## Crystals that contain zinc, densities of states near the Fermi level

Below are densities of states near the Fermi level for 7 crystals that contain zinc. The values were computed with LDA, using GPAW. Geometry relaxation was done separately, with PBEsol. The mean atomic mass is not a calculated result. It follows from the formula.

```
crystal             DOS within 0.2 eV of the Fermi level (states/eV per atom)  mean atomic mass (u)
ZnAu7 (P2/m)                                                            0.274                180.52
ZnPbTeSe (R3m)                                                          0.119                119.79
Zn2Bi (I4_1/amd)                                                        0.436                113.25
NaZnSb (P4/nmm)                                                         0.104                 70.04
NaZn2 (P6/mmm)                                                          0.343                 51.25
Zn3Ge3B2C2 (P-6m2)                                                      0.208                 45.97
ZnAl6Pd (Pmmm)                                                          0.347                 41.71
```

In this table, mean atomic mass does not follow density of states near the Fermi level in any clear way. Density of states near the Fermi level ranges from 0.104 states/eV per atom for NaZnSb to 0.436 states/eV per atom for Zn2Bi.